### Crystals of space group R-3m: mean nearest-neighbour distance and maximum zone-centre phonon frequency without LO shift

The mean nearest-neighbour distance and maximum zone-centre phonon frequency without LO shift of 11 crystals of space group R-3m are given in the table. All of them were obtained from calculations with PBE in CP2K.

```
crystal  mean nearest-neighbour distance (Å)  max. phonon at Γ, no LO shift (cm⁻¹)
TiW4                                  2.7272                                   286
Sr2NCl                                2.7771                                   377
Li4Au                                 2.8242                                   351
PtRh                                  2.7645                                   219
Sr2IN                                 2.8827                                   341
YTaC2                                 2.3098                                   664
Ta2C                                  2.1743                                   668
LiRhO2                                2.1200                                   481
SnPbSe2                               3.0623                                   137
CsLaCl4                               2.9793                                   239
PbSnS2                                2.9594                                   222
```

There is a tendency for a higher maximum zone-centre phonon frequency without LO shift to go with a smaller mean nearest-neighbour distance. It is a tendency, not a strict rule. Compare Sr2IN with PtRh: the maximum zone-centre phonon frequency without LO shift is 341 cm⁻¹ for Sr2IN and 219 cm⁻¹ for PtRh, so Sr2IN has the higher maximum zone-centre phonon frequency without LO shift. Even so, its mean nearest-neighbour distance of 2.8827 Å is larger than the 2.7645 Å of PtRh. Likewise, Sr2NCl has a higher maximum zone-centre phonon frequency without LO shift than TiW4 (377 cm⁻¹ and 286 cm⁻¹), but the mean nearest-neighbour distance of Sr2NCl is larger than that of TiW4, with 2.7771 Å against 2.7272 Å. SnPbSe2 has the largest mean nearest-neighbour distance in the table, at 3.0623 Å. The smallest mean nearest-neighbour distance belongs to LiRhO2, at 2.1200 Å.